Calculated with PW91 in VASP, the density and mean nearest-neighbour distance of 11 crystals that contain germanium are collected in the table below.

```
crystal	density (g/cm³)	mean nearest-neighbour distance (Å)
Hf5GeN8 (F-43m)	9.95	2.060
W2MoGe6 (C222)	10.65	2.672
Sc2GeTe4 (I-4m2)	5.42	2.915
GeTe (R3m)	5.89	2.859
YRe2GeC (Cmcm)	11.07	2.227
Si3GeO8 (P2/m)	4.67	1.803
GeS (rock salt)	4.32	2.720
ZnGeN2 (Pmn2_1)	5.76	1.883
Si2GeSn (Fmm2)	3.91	2.474
GeSn (Pmma)	5.29	2.634
ZnGeN2 (Pmc2_1)	5.89	1.925
```

Of all entries, Sc2GeTe4 has the largest mean nearest-neighbour distance at 2.915 Å, while Si3GeO8 has the smallest at 1.803 Å. Sorting by density does not bring the mean nearest-neighbour distances into any recognisable pattern.

Densities from PW91 are usually slightly too low, because its volumes are slightly larger than measured.